Table of maximum shift of a host atom and gap between filled and empty levels for point defects in crystals that contain oxygen

The table lists maximum shift of a host atom and gap between filled and empty levels for 10 point defects in crystals that contain oxygen, calculated with WC in SIESTA.

```
crystal,crystal structure,defect,max. shift of a host atom (Å),gap between filled and empty levels (eV)
AlHO2,–,"O vacancy (3-fold site), sheet, cell of 31 atoms",1.0,5.167
Ti3PbO8,Cmmm,"O vacancy (next to 1 O, 1 Pb and 2 Ti), cell of 23 atoms",0.8,1.304
AlGa2InO6,Cm,"O vacancy (next to 1 Al and 2 Ga), cell of 29 atoms",0.7,1.530
SrCaC2O6,Pmc2_1,"Ca vacancy, cell of 39 atoms",0.4,0.000
Zn2SiO4,I-42d,"H interstitial, cell of 29 atoms",0.4,0.000
InGaZnO4,R3m,"H interstitial, cell of 29 atoms",0.4,0.000
LiO,P-62m,"Li vacancy (site 2 of 2), cell of 35 atoms",0.2,0.000
TiSiO4,F-43m,"Si-on-Ti antisite, cell of 24 atoms",0.1,3.706
Ba2SrP2O8,R-3m,"Sr-on-Ba antisite, cell of 26 atoms",0.1,5.441
GaCuO2,P6_3/mmc,"Cu vacancy, −1% biaxial strain in the (0001) plane, cell of 31 atoms",0.1,0.000
```

The maximum shift of a host atom and the gap between filled and empty levels do not follow each other in any clear way here.